This entry collects lattice parameter c, density and volume per atom for 11 crystals of space group R3c that contain oxygen. The values come from PET-OMat-S calculations carried out in UPET 0.3.1. No calculation is needed for the mean atomic mass, which is determined by the formula.

\begin{tabular}{lrrrr}
\hline
crystal & c (Å) & density (g/cm³) & volume per atom (Å³) & mean atomic mass (u) \\
\hline
TiMnO3 & 13.9673 & 4.50 & 11.14 & 30.2 \\
MgZrO3 & 14.3838 & 4.61 & 11.79 & 32.7 \\
VCrO3 & 13.9018 & 4.76 & 10.54 & 30.2 \\
ScGaO3 & 13.9210 & 4.91 & 11.00 & 32.5 \\
CrFeO3 & 13.8349 & 4.96 & 10.43 & 31.2 \\
MgSnO3 & 14.2144 & 5.48 & 11.58 & 38.2 \\
AlInO3 & 13.5129 & 5.98 & 10.54 & 38.0 \\
MgHfO3 & 14.3127 & 7.18 & 11.60 & 50.2 \\
LaBiO3 & 15.3859 & 7.51 & 17.51 & 79.2 \\
AlBiO3 & 13.4415 & 8.28 & 11.39 & 56.8 \\
TaHO3 & 14.2121 & 8.38 & 9.12 & 46.0 \\
\hline
\end{tabular}

On the whole, the lattice parameter c tends to be larger where the volume per atom is larger. AlBiO3 and TaHO3 run against this trend. The volume per atom of AlBiO3 is larger (11.39 Å³ versus 9.12 Å³), while its lattice parameter c is smaller (13.4415 Å versus 14.2121 Å). In terms of lattice parameter c, LaBiO3 comes top with 15.3859 Å and AlBiO3 bottom with 13.4415 Å.